### Calculated effective hole mass, mean nearest-neighbour distance and minimum direct gap for crystals of space group Pmm2

For 6 crystals of space group Pmm2 we calculated effective hole mass, mean nearest-neighbour distance and minimum direct gap with optB88-vdW, using CP2K, and collected the results in the table. Mean atomic masses are listed for reference. They follow from the formula alone.

```
crystal    mean atomic mass (u)  hole mass (mₑ)  mean nearest-neighbour distance (Å)  minimum direct gap (eV)
Ti2BrN2Cl                 39.85             0.3                                 2.18                    0.647
WMo3Se8                   91.95             1.0                                 2.56                    1.182
AlB7P8                    21.90             0.5                                 1.89                    0.663
Si11Ge                    31.80             0.2                                 2.37                    0.879
AlB3P2N2                  18.67             0.4                                 1.61                    1.498
AlB7As8                   43.88             0.4                                 2.00                    0.593
```

There is a tendency for the mean nearest-neighbour distance to be larger in crystals whose mean atomic mass is higher. AlB7As8 and Si11Ge go against this. The mean atomic mass is 43.88 u for AlB7As8 and 31.80 u for Si11Ge, while the mean nearest-neighbour distance is 2.00 Å for AlB7As8 and 2.37 Å for Si11Ge, so AlB7As8 has the smaller mean nearest-neighbour distance despite its higher mean atomic mass. The largest mean nearest-neighbour distance in the table belongs to WMo3Se8, at 2.56 Å. At the other end is AlB3P2N2, with 1.61 Å.